Calculated Poisson's ratio and lattice parameter a are given for 9 crystals with the cubic perovskite structure, using MACE-MPA-0 as implemented in MACE.

| crystal | Poisson's ratio | a (Å) |
|---|---|---|
| NbPbO3 | 0.38 | 4.12 |
| KPbBr3 | 0.35 | 5.98 |
| CaNbO3 | 0.35 | 4.04 |
| ScPbO3 | 0.34 | 4.14 |
| ZrSnO3 | 0.34 | 4.19 |
| LuGaO3 | 0.30 | 3.80 |
| GdGaO3 | 0.30 | 3.86 |
| AlInO3 | 0.28 | 3.73 |
| SrGeO3 | 0.21 | 3.85 |

- Where the lattice parameter a is larger, the Poisson's ratio is usually higher too.
- For ScPbO3 and CaNbO3, the trend is reversed: 4.14 Å against 4.04 Å in lattice parameter a, but 0.34 against 0.35 in Poisson's ratio, so the Poisson's ratio of ScPbO3 is lower.
- The trend is also broken by ZrSnO3, whose lattice parameter a (4.19 Å) is larger than that of NbPbO3 (4.12 Å) but whose Poisson's ratio (0.34) is lower than the 0.38 found for NbPbO3.
- A mean Poisson's ratio of 0.36 is found for the 3 crystals that contain lead. The remaining crystals average 0.30.
- Among all entries, NbPbO3 has the highest Poisson's ratio at 0.38, while SrGeO3 has the lowest at 0.21.